### Density and minimum optical phonon frequency in a set of crystals that contain hafnium

The table covers 9 crystals that contain hafnium. Its columns give the density and minimum optical phonon frequency, computed with r2SCAN in the unnamed plane-wave code.

| crystal | structure | density (g/cm³) | min. optical phonon at Γ (cm⁻¹) |
|---|---|---|---|
| HfMo2 | cubic Laves | 11.5 | 142.7 |
| HfCu2P2 | P-3m1 | 8.0 | 110.0 |
| Li2HfF6 | P-31m | 5.2 | 157.3 |
| HfSiC2 | P-4m2 | 7.3 | 227.6 |
| ZrHf3O8 | Amm2 | 9.4 | 66.7 |
| HfSiO4 | F-43m | 3.3 | 44.2 |
| HfW2 | cubic Laves | 16.6 | 133.6 |
| HfO2 | P4_2/nmc | 10.5 | 59.4 |
| HfSi3Ge2N8 | Cc | 5.1 | 94.0 |

Of all the crystals here, HfSiC2 has the highest minimum optical phonon frequency: 227.6 cm⁻¹. At the other end sits HfSiO4, with 44.2 cm⁻¹. There is no clear link between density and minimum optical phonon frequency in this table. For the 3 crystals that contain oxygen, the minimum optical phonon frequency averages 56.8 cm⁻¹. For all the others it averages 144.2 cm⁻¹.